**Calculated surface energy, electron affinity and minimum direct gap of films that contain oxygen**

All surface energy, electron affinity and minimum direct gap values in the following table come from LDA calculations in VASP 6.6.1. The table covers 6 films that contain oxygen.

| crystal | crystal structure | film | surface energy (J/m²) | electron affinity (eV) | minimum direct gap (eV) |
|---|---|---|---|---|---|
| HfO2(001) | rutile | 4.8 Å | 2.67 | 2.510 | 2.471 |
| TiO2(001) | P4_2/mnm | 7.3 Å | 2.04 | 4.431 | 1.633 |
| ZrO2(110) | I4_1/amd | 7.0 Å | 1.93 | 2.854 | 3.282 |
| Ga2O3(001) | C2/m | 16.8 Å | 1.48 | 5.820 | 1.278 |
| MgZnO2(010) | Cm | 6.5 Å | 1.44 | 3.800 | 2.139 |
| ZnSnO3(001) | C2/m | 11.6 Å | 0.86 | 6.351 | 1.755 |

No crystal in the table has a surface energy above that of HfO2(001) (2.67 J/m²) or below that of ZnSnO3(001) (0.86 J/m²). As a rule, where the surface energy is higher, the electron affinity is smaller. Compare TiO2(001) with ZrO2(110): with surface energy values of 2.04 J/m² and 1.93 J/m², the surface energy of TiO2(001) is higher. Its electron affinity, however, is larger, at 4.431 eV against 2.854 eV.